Density and volume per atom of crystals that contain iron

The 12 crystals that contain iron in the table are listed with their density and volume per atom. These were obtained from calculations with EAM in LAMMPS.

| crystal | structure | density (g/cm³) | volume per atom (Å³) |
|---|---|---|---|
| FeMo | P4/mmm | 9.155 | 13.8 |
| FePd3 | R-3m | 11.097 | 14.0 |
| Fe4Co3Ni | Pmm2 | 8.414 | 11.3 |
| Fe3Co4Ni5 | Pmm2 | 8.633 | 11.2 |
| FePt3 | Cmmm | 19.201 | 13.9 |
| Fe2Co3Ni3 | Pmc2_1 | 8.627 | 11.2 |
| FeCo2 | Cmcm | 8.580 | 11.2 |
| FeNiPt2 | Cmmm | 16.496 | 12.7 |
| Fe2CoPd | Cmcm | 9.406 | 12.2 |
| Fe2CoNi2 | I4/mmm | 8.509 | 11.2 |
| FeCoNiPt | Pmm2 | 13.004 | 11.8 |
| Fe2Co3 | I4/mmm | 8.460 | 11.3 |

In most cases, a crystal whose volume per atom is larger also has a higher density. An exception: FeMo, with a larger volume per atom than FeCoNiPt (13.8 Å³ against 11.8 Å³), has a density of 9.155 g/cm³, which is lower than the 13.004 g/cm³ of FeCoNiPt. Density is the mean atomic mass divided by the volume per atom. With the mass in u and the volume in Å³, the quotient is multiplied by 1.6605 to obtain g/cm³. Compare FePd3 and FePt3: volume per atom 14.0 Å³ and 13.9 Å³, density 11.097 g/cm³ and 19.201 g/cm³. The first pair is close, the second is not.